The 8 aluminium-doped crystals in this table are compared by change in volume per atom, substitution energy and distance to the site's neighbours. The calculations used r2SCAN and were run in the unnamed code.

| crystal | crystal structure | defect | change in volume (%) | substitution energy (eV) | mean distance to neighbours (Å) |
|---|---|---|---|---|---|
| PbO2 | Pnma | Al-doped, cell of 24 atoms | -2.220 | -2.8 | 2.10 |
| SnPb4TeSe4 | Cm | Al-doped, cell of 30 atoms | -2.159 | 0.8 | 2.67 |
| BaSn3S4 | Pm | Al-doped, cell of 32 atoms | -1.088 | 0.0 | 2.29 |
| Ag | fcc | Al-doped, cell of 27 atoms | -0.324 | -0.1 | 2.88 |
| V2GaC | P6_3/mmc | Al-doped, cell of 32 atoms | 0.028 | 0.0 | 2.81 |
| Ta5Si3 | I4/mcm | Al-doped, cell of 32 atoms | 0.636 | 0.6 | 2.79 |
| WSi2 | I4/mmm | Al-doped, cell of 27 atoms | 0.830 | 3.4 | 2.65 |
| RuB2 | Pmmn | Al-doped, cell of 24 atoms | 4.678 | 1.9 | 2.13 |

In this set of crystals, change in volume per atom and distance to the site's neighbours appear to be unrelated. All defects considered are neutral. Their energies are given for atoms exchanged with the pure elements.